# The density, formation energy, Young's modulus and Debye temperature of crystals of space group Pnma

This table collects calculated values of density, formation energy, Young's modulus and Debye temperature for 8 crystals of space group Pnma. The calculations used PBEsol as implemented in VASP.

```
crystal  density (g/cm³)  formation energy (eV/atom)  Young's modulus (GPa)  elastic Debye temperature (K)
CsBaBr3            4.242                      -2.200                  16.42                            118
AlInTe2            5.430                      -0.269                  29.05                            155
LaCu               7.156                      -0.136                  40.31                            168
TiCu               6.635                      -0.041                 125.34                            368
TaPtSi            14.988                      -0.771                 224.35                            320
HfTaSi            12.464                      -0.741                 251.40                            362
HfFeSi            10.294                      -0.856                 266.22                            437
NiB                7.332                      -0.299                 318.20                            681
```

On the whole, the crystals with the higher Debye temperature are also those with the higher Young's modulus. TiCu and TaPtSi form an exception. The Debye temperature of TiCu (368 K) is higher than that of TaPtSi (320 K). Even so, the Young's modulus of TiCu (125.34 GPa) is lower than that of TaPtSi (224.35 GPa). The Young's modulus ranges from 16.42 GPa for CsBaBr3 to 318.20 GPa for NiB. Averaged over the 3 crystals that contain silicon, the Young's modulus is 247.32 GPa. For the remaining crystals the mean is 105.86 GPa. The Debye temperature hardly separates TiCu (368 K) from HfTaSi (362 K). The Young's modulus does, with 125.34 GPa against 251.40 GPa.